I calculated the minimum direct gap and effective hole mass of 6 crystals that contain iodine with r2SCAN+D4, using VASP 6.6.1, and collected the results in the table below.

| crystal | minimum direct gap (eV) | hole mass (mₑ) |
|---|---|---|
| BiSI (Pnma) | 2.14 | 1.070 |
| SbSeI (Pnma) | 1.71 | 0.893 |
| BiTeI (P6_3mc) | 1.56 | 0.808 |
| Cu2ICl (P4mm) | 1.43 | 0.870 |
| BiI (C2/m) | 0.99 | 0.529 |
| Zn2IN (P3m1) | 0.57 | 0.236 |

The minimum direct gap ranges from 0.57 eV for Zn2IN up to 2.14 eV for BiSI. Most crystals with a larger minimum direct gap also come out with a larger effective hole mass. This does not hold for BiTeI and Cu2ICl: BiTeI has the larger minimum direct gap of the two, 1.56 eV against 1.43 eV, and still the smaller effective hole mass, 0.808 mₑ against 0.870 mₑ.